### Memo on change in volume per atom and distance to the site's neighbours of point defects in crystals that contain sulfur

The table below lists the change in volume per atom and distance to the site's neighbours of 9 point defects in crystals that contain sulfur, which I calculated with CHGNet 0.3.0 in the chgnet package.

```
crystal,crystal structure,defect,change in volume (%),mean distance to neighbours (Å)
In2CS,P3m1,"12.5% Sn, +1% biaxial strain in the (0001) plane",-0.430,2.16
CdS,wurtzite,"Mn-doped, cell of 36 atoms",-1.029,2.42
LuS,rock salt,"Ti-doped, cell of 32 atoms",-0.645,2.64
MgCdTeS,P3m1,"Li-doped, +1% biaxial strain in the (0001) plane, cell of 36 atoms",-0.435,2.70
MgIn2S4,spinel,"Se-doped, cell of 28 atoms",0.864,2.71
ZnS,wurtzite,25% Sb,9.511,2.78
AgGaS2,I-42d,"Pb-doped, cell of 64 atoms",1.484,2.79
MgCdSeS,R3m,14.3% Br,0.902,2.84
ZnHgSeS,Pmm2,"12.5% Cl, +3% biaxial strain in the (001) plane",1.002,2.85
```

- No crystal in the table exceeds ZnHgSeS with 12.5% Cl in distance to the site's neighbours (2.85 Å), and none falls below In2CS with 12.5% Sn (2.16 Å).
- In general, a larger distance to the site's neighbours goes with a larger change in volume per atom in this set, with some exceptions.
- Not every crystal fits. Compared with In2CS with 12.5% Sn, Ti-doped LuS has a larger distance to the site's neighbours (2.64 Å versus 2.16 Å) but a smaller change in volume per atom (-0.645 % versus -0.430 %).
- ZnS with 25% Sb and Pb-doped AgGaS2 have nearly the same distance to the site's neighbours (2.78 Å and 2.79 Å) but clearly different changes in volume per atom (9.511 % and 1.484 %).